The table covers 8 films that contain nitrogen. Its columns give the density of states near the Fermi level and work function, as calculated with HSE06 in the unnamed code. Before the calculations, all structures were relaxed with r2SCAN.

| crystal | crystal structure | film | DOS within 0.2 eV of the Fermi level (states/eV per atom) | work function (eV) |
|---|---|---|---|---|
| Hf2TiN3(100) | P2_1/m | 10.8 Å | 0.284 | 3.964 |
| Hf2NbVN4(010) | Cm | 7.8 Å | 0.237 | 3.496 |
| Hf2Ti2C3N(11-20) | R-3m | 7.9 Å | 0.211 | 3.631 |
| HfTiNbN3(11-20) | P3m1 | 4.6 Å | 0.335 | 3.393 |
| HfN(10-10) | NiAs type | 10.8 Å | 0.304 | 3.894 |
| VMoN2(11-20) | P-6m2 | 8.4 Å | 0.227 | 4.619 |
| ThN(001) | rock salt | 15.4 Å | 0.353 | 2.186 |
| Ta2CN(110) | Cmc2_1 | 12.4 Å | 0.328 | 2.856 |

The work function of VMoN2(11-20) is 4.619 eV. This is the largest value in the table. The work function of ThN(001) is the smallest, at 2.186 eV. The density of states near the Fermi level and the work function tend to move in opposite directions. A higher density of states near the Fermi level usually goes with a smaller work function. Hf2TiN3(100) goes against this tendency when set beside Hf2Ti2C3N(11-20). Its density of states near the Fermi level is higher (0.284 states/eV per atom against 0.211 states/eV per atom). Its work function is larger (3.964 eV against 3.631 eV).